# Calculated band gaps of crystals that contain cadmium

We calculate the band gaps of 8 crystals that contain cadmium. We use PBEsol and run the calculations in FLEUR MaX-R8.1. The table below shows the results. All structures are first relaxed with LDA. Only then do we compute the values. The mean atomic mass is not a calculated result. It follows from the formula alone. Band gaps calculated with PBEsol are usually smaller than measured ones.

```
crystal,band gap (eV),mean atomic mass (u)
MgZn2CdO4 (P4mm),0.3,41.43
ZnCd3Pt3Sn (Pmm2),0.0,138.32
CdAg (CsCl type),0.0,110.14
Zn3CdTe4 (P-43m),1.2,102.37
YCd (CsCl type),0.0,100.66
Cd2HgCl6 (Immm),1.7,70.90
RbCdF3 (cubic perovskite),3.1,50.97
ErCd (CsCl type),0.0,139.83
```

The table shows a trend. The band gap is usually smaller in crystals whose mean atomic mass is higher. An exception is Cd2HgCl6 against MgZn2CdO4: Cd2HgCl6 has the higher mean atomic mass of the two (70.90 u against 41.43 u), yet its band gap of 1.7 eV is larger than that of MgZn2CdO4 (0.3 eV).